**Computed density and mean nearest-neighbour distance of crystals that contain chlorine**

Calculations with PET-OMAD-S in UPET 0.3.1 supplied the density and mean nearest-neighbour distance shown here for 13 crystals that contain chlorine. Unlike the other columns, the mean atomic mass comes directly from the formula, not from calculation.

```
crystal,structure,mean atomic mass (u),density (g/cm³),mean nearest-neighbour distance (Å)
Ti4HCl,P2/m,37.99,4.6,2.213
NaCl,rock salt,29.22,2.2,2.805
Cs2PdCl4,P4/mmm,73.43,3.4,2.640
CsCl,P6_3/mmc,84.18,2.8,3.365
K2PdCl4,P4/mmm,46.63,2.7,2.557
Rb2InAgCl6,Fm-3m,60.63,3.7,2.758
Cu2BrCl,Amm2,60.61,5.9,2.498
Au2BrCl,Amm2,127.32,10.2,2.743
Ba10Br4N5Cl,R-3m,89.92,5.3,2.928
Li2BrCl,Amm2,32.31,2.7,2.561
Sr4Cl7F,P-43m,51.47,3.3,2.904
Cd2SbCl,R3m,95.51,4.9,2.741
MgCl2,rutile,31.74,2.4,2.479
```

Sorting by mean atomic mass shows a tendency: the higher the mean atomic mass, the higher the density, with some departures. Consider CsCl and Ti4HCl. Although the mean atomic mass of CsCl is higher (84.18 u against 37.99 u), its density is lower: 2.8 g/cm³ against 4.6 g/cm³. Despite heavier atoms, CsCl is less dense than Ti4HCl. Its volume per atom is 50.378 Å³, against 13.739 Å³. Since density is mean atomic mass divided by volume per atom, this accounts for the difference. Crystals that contain bromine, 4 in all, reach a mean density of 6.0 g/cm³. The remaining ones come to 3.3 g/cm³.